# Point defects in crystals that contain oxygen compared by change in volume per atom and distance to the site's neighbours

What follows is a table of 9 point defects in crystals that contain oxygen. For each, the change in volume per atom and distance to the site's neighbours come from calculations with MACE-MPA-0, carried out in MACE.

| crystal | crystal structure | defect | change in volume (%) | mean distance to neighbours (Å) |
|---|---|---|---|---|
| ReO3 | P6_322 | 25% Nb, +1.5% biaxial strain in the (0001) plane | 1.526 | 2.010 |
| Cu2O | Pn-3m | Mg-doped, cell of 24 atoms | 0.920 | 1.914 |
| MnIn2O4 | spinel | F-doped, cell of 28 atoms | 0.375 | 2.347 |
| Mg2Zn3O5 | R3m | 16.7% Al | 0.341 | 1.891 |
| MnAl2O4 | spinel | Fe-doped, cell of 28 atoms | -0.153 | 2.021 |
| IrRu3O8 | Pmmm | Cr-doped, cell of 24 atoms | -0.916 | 2.009 |
| Na2SiO3 | Cmc2_1 | 12.5% Zn | -1.488 | 2.234 |
| PbTiO3 | P4mm | 8.33% N | -2.140 | 1.756 |
| ZrGeO4 | I4_1/a | Ta-doped, cell of 24 atoms | -2.336 | 2.143 |

Of all the crystals in the table, F-doped MnIn2O4 has the largest distance to the site's neighbours, at 2.347 Å, and PbTiO3 with 8.33% N has the smallest, at 1.756 Å. In this table, the distance to the site's neighbours and the change in volume per atom show no clear relation to each other.